## The defect formation energy and maximum gap near the Fermi level of gallium vacancies

For 12 gallium vacancies, the defect formation energy and maximum gap near the Fermi level given below were calculated with PBEsol using Quantum ESPRESSO 7.5.

```json
[
  {"crystal": "Ga3InO6", "crystal structure": "R3", "defect": "Ga vacancy (site 2 of 3), cell of 39 atoms", "defect formation energy (eV)": 9.1, "max. gap near the Fermi level (eV)": 2.205},
  {"crystal": "GaAlN2", "crystal structure": "Cm", "defect": "Ga vacancy (site 1 of 3), cell of 35 atoms", "defect formation energy (eV)": 7.7, "max. gap near the Fermi level (eV)": 2.201},
  {"crystal": "GaInO3", "crystal structure": "R-3", "defect": "Ga vacancy, cell of 39 atoms", "defect formation energy (eV)": 9.6, "max. gap near the Fermi level (eV)": 1.470},
  {"crystal": "ScGa3O6", "crystal structure": "Cm", "defect": "Ga vacancy (site 2 of 3), cell of 29 atoms", "defect formation energy (eV)": 8.9, "max. gap near the Fermi level (eV)": 2.291},
  {"crystal": "GaN", "crystal structure": "wurtzite", "defect": "Ga vacancy, cell of 35 atoms", "defect formation energy (eV)": 7.6, "max. gap near the Fermi level (eV)": 1.387},
  {"crystal": "AlGa2InO6", "crystal structure": "R3", "defect": "Ga vacancy (site 2 of 2), cell of 39 atoms", "defect formation energy (eV)": 9.5, "max. gap near the Fermi level (eV)": 2.562},
  {"crystal": "MgScGaO4", "crystal structure": "Imma", "defect": "Ga vacancy, cell of 27 atoms", "defect formation energy (eV)": 9.0, "max. gap near the Fermi level (eV)": 2.937},
  {"crystal": "AlGa2AsP2", "crystal structure": "Imm2", "defect": "Ga vacancy (next to 4 P), cell of 29 atoms", "defect formation energy (eV)": 4.4, "max. gap near the Fermi level (eV)": 1.233},
  {"crystal": "GaInAsP", "crystal structure": "R3m", "defect": "Ga vacancy, cell of 27 atoms", "defect formation energy (eV)": 2.3, "max. gap near the Fermi level (eV)": 0.383},
  {"crystal": "AlGa2N3", "crystal structure": "I-4m2", "defect": "Ga vacancy, cell of 29 atoms", "defect formation energy (eV)": 7.6, "max. gap near the Fermi level (eV)": 1.875},
  {"crystal": "Ga2CdGeN4", "crystal structure": "I-4", "defect": "Ga vacancy (site 1 of 2), cell of 31 atoms", "defect formation energy (eV)": 7.0, "max. gap near the Fermi level (eV)": 0.443},
  {"crystal": "MgGa2O4", "crystal structure": "Imma", "defect": "Ga vacancy (4-fold site), cell of 27 atoms", "defect formation energy (eV)": 9.9, "max. gap near the Fermi level (eV)": 2.076}
]
```

The Ga vacancy in MgScGaO4 shows the largest maximum gap near the Fermi level in the table (2.937 eV), while the Ga vacancy in GaInAsP shows the smallest maximum gap near the Fermi level (0.383 eV). Where the defect formation energy is higher, the maximum gap near the Fermi level is usually larger too.

One departure from the trend concerns the Ga vacancy in GaInO3 and the Ga vacancy in ScGa3O6. The defect formation energy is 9.6 eV for the Ga vacancy in GaInO3 and 8.9 eV for the Ga vacancy in ScGa3O6, while the maximum gap near the Fermi level is 1.470 eV and 2.291 eV respectively, so the maximum gap near the Fermi level of the Ga vacancy in GaInO3 is smaller. Likewise, the Ga vacancy in MgGa2O4 and the Ga vacancy in MgScGaO4 do not follow the pattern. With 9.9 eV, the Ga vacancy in MgGa2O4 has the higher defect formation energy of the two, compared with 9.0 eV for the Ga vacancy in MgScGaO4, yet the maximum gap near the Fermi level of the Ga vacancy in MgGa2O4 (2.076 eV) is smaller than that of the Ga vacancy in MgScGaO4 (2.937 eV). The 6 crystals that contain oxygen have a mean maximum gap near the Fermi level of 2.257 eV. For the others, the mean is 1.254 eV. Defect energies are stated for neutral defects, with atoms exchanged against the pure elements.